## Calculated ionisation energy, electron affinity and band gap for films that contain scandium

Calculated values of ionisation energy, electron affinity and band gap for 6 films that contain scandium follow. Method: PBE, program: Quantum ESPRESSO.

```
crystal	crystal structure	film	ionisation energy (eV)	electron affinity (eV)	band gap (eV)
ScAlO3(001)	C2/m	5.8 Å	6.5	3.1	3.408
ScBN2(110)	C2/m	7.8 Å	4.3	2.5	1.870
YSc2AlN4(11-20)	R3m	6.4 Å	3.5	2.2	1.333
Sc5AlN6(100)	C2/m	9.4 Å	3.3	2.6	0.667
Lu2Sc3N5(010)	Immm	4.6 Å	3.2	2.6	0.595
Sc2AlN3(001)	–	13 Å, Sc at the surface	3.1	2.9	0.178
```

ScAlO3(001) has the largest band gap in the table, 3.408 eV, and Sc2AlN3(001) the smallest, 0.178 eV. Sorted by band gap, the crystals stand in exactly the same order as sorted by ionisation energy, without exception.